Listed here are 8 sheets that contain sulfur with their density of states near the Fermi level and mean nearest-neighbour distance. All values were calculated with PBE in CP2K 2026.2.

```
crystal       DOS within 0.2 eV of the Fermi level (states/eV per atom)  mean nearest-neighbour distance (Å)
ZrSn2Te4SeS                                                         0.3                                 2.78
HfTaTe2S2                                                           0.5                                 2.61
Nb2TeSe2S                                                           0.8                                 2.58
Ti2SnTeSe3S2                                                        0.3                                 2.54
Ta3SeS5                                                             0.5                                 2.49
ZrWSeS3                                                             0.5                                 2.48
HfReSe2S2                                                           0.3                                 2.47
ReWSeS3                                                             0.5                                 2.42
```

Between density of states near the Fermi level and mean nearest-neighbour distance, the table shows no evident trend.